**Calculated minimum direct gaps of crystals that contain silver**

For 7 crystals that contain silver, we calculated the minimum direct gaps with HSE06@PBE as implemented in GPAW. The crystal structures had been relaxed beforehand with a different method, PBEsol. The mean atomic mass follows from the formula alone and does not come from the calculations.

```
crystal,structure,mean atomic mass (u),minimum direct gap (eV)
AgPS3,C2/m,47,2.76
NaAgO2,C2/m,41,2.69
AgAsS2,R-3,62,2.27
Rb5AgTe3,P-62m,102,1.87
TaNbAg2O6,R3,59,3.76
Ag2SeBr6,Fm-3m,86,2.04
K2InAgF6,Fm-3m,41,3.40
```

The largest minimum direct gap in the table belongs to TaNbAg2O6, at 3.76 eV, and the smallest minimum direct gap to Rb5AgTe3, at 1.87 eV. There is a tendency for the mean atomic mass to be lower where the minimum direct gap is larger. A departure from this pattern appears for TaNbAg2O6 and NaAgO2. The minimum direct gap is larger for TaNbAg2O6 (3.76 eV) than for NaAgO2 (2.69 eV), yet the mean atomic mass is higher for TaNbAg2O6 (59 u) than for NaAgO2 (41 u).